# Calculated band gaps of crystals of space group R3m

For 8 crystals of space group R3m, the table gives the band gaps, as calculated with HSE06@PBE in GPAW. Before these calculations, the structures had been relaxed with PBEsol. The mean atomic mass follows directly from the formula and was not calculated.

```
crystal,mean atomic mass (u),band gap (eV)
Li3NbTeS3,42.2,3.3
ZrSiGe4N8,37.3,3.1
KIO3,42.8,3.0
CaZnSeS,54.1,2.6
NaBiSe2,97.5,1.8
RbK2Au3Sb2,124.8,1.5
Pt4TeS7,94.4,1.4
ZnPbS2,84.2,1.3
```

Of all entries, Li3NbTeS3 has the largest band gap and ZnPbS2 the smallest: 3.3 eV and 1.3 eV. In most cases, the crystal with the higher mean atomic mass has the smaller band gap. Counterexample: NaBiSe2 and ZnPbS2. Mean atomic mass: 97.5 u and 84.2 u. Band gap: 1.8 eV and 1.3 eV. So NaBiSe2 has the higher mean atomic mass and yet the larger band gap.